# Calculated change in volume per atom, maximum gap near the Fermi level and distance to the site's neighbours of aluminium-doped crystals

The table lists the change in volume per atom, maximum gap near the Fermi level and distance to the site's neighbours of 11 aluminium-doped crystals, as calculated with PBE in VASP 6.6.1.

```
crystal   crystal structure                      defect  change in volume (%)  max. gap near the Fermi level (eV)  mean distance to neighbours (Å)
In2CdO4              spinel  Al-doped, cell of 28 atoms                  -3.5                               0.931                            1.991
SnO2               P4_2/mnm  Al-doped, cell of 24 atoms                  -2.9                               1.046                            1.968
SnS2                  Fd-3m  Al-doped, cell of 24 atoms                  -2.7                               1.061                            2.463
Sc5In3N8                 Cm  Al-doped, cell of 32 atoms                  -2.2                               1.051                            2.177
CdSe               wurtzite  Al-doped, cell of 36 atoms                  -0.3                               0.526                            2.467
Mg2SnO4                Imma  Al-doped, cell of 28 atoms                   0.0                               2.135                            1.849
Ge2SiN4               I-42d  Al-doped, cell of 28 atoms                   0.2                               2.337                            1.877
Si                  diamond  Al-doped, cell of 32 atoms                   0.8                               0.535                            2.438
MgZnF4                 Cmmm  Al-doped, cell of 24 atoms                   0.8                               4.460                            1.865
Mg5Zn3O8               C2/m  Al-doped, cell of 32 atoms                   0.9                               2.209                            1.980
SiPbC2                P-4m2  Al-doped, cell of 32 atoms                   1.2                               0.925                            2.062
```

Of all crystals in the table, Al-doped Mg2SnO4 has the smallest distance to the site's neighbours (1.849 Å) and Al-doped CdSe the largest (2.467 Å). When the crystals are compared by distance to the site's neighbours, those with the larger values are mostly found to have a smaller maximum gap near the Fermi level.

This does not hold for every pair. Al-doped SnS2 has a larger distance to the site's neighbours than Al-doped In2CdO4 (2.463 Å against 1.991 Å), but a larger maximum gap near the Fermi level (1.061 eV against 0.931 eV). For Al-doped Mg2SnO4 and Al-doped MgZnF4, almost equal values of distance to the site's neighbours are found, 1.849 Å and 1.865 Å, while the maximum gap near the Fermi level differs clearly: 2.135 eV against 4.460 eV. Among the listed crystals, 3 contain magnesium. Their mean distance to the site's neighbours is 1.898 Å, against 2.180 Å for the others.